## Basal-plane lattice thermal conductivity at 300 K and Debye temperature of crystals that contain rubidium, calculated

Calculated values of basal-plane lattice thermal conductivity at 300 K and Debye temperature follow for 7 crystals that contain rubidium. Method: PBEsol. Program: VASP.

```
crystal   structure  basal-plane lattice thermal conductivity at 300 K (W/(m K))  elastic Debye temperature (K)
RbBiSe2        R-3m                                                            2                          191.2
RbLuTe2        R-3m                                                            2                          177.2
RbLuSe2        R-3m                                                            3                          221.7
RbLaS2         R-3m                                                            4                          255.8
RbTlO2         R-3m                                                            5                          252.9
RbAlC2O6        R-3                                                            5                          478.7
RbLaO2         R-3m                                                            6                          319.2
```

In most cases, a higher basal-plane lattice thermal conductivity at 300 K goes with a higher Debye temperature. Compare RbTlO2 and RbLaS2. Basal-plane lattice thermal conductivity at 300 K: 5 W/(m K) and 4 W/(m K). Debye temperature: 252.9 K and 255.8 K. So RbTlO2 has the higher basal-plane lattice thermal conductivity at 300 K but the lower Debye temperature. The Debye temperature of RbAlC2O6 is the highest in the set (478.7 K). The Debye temperature of RbLuTe2 is the lowest (177.2 K). The 3 crystals that contain oxygen have a mean Debye temperature of 350.3 K. The others average 211.5 K.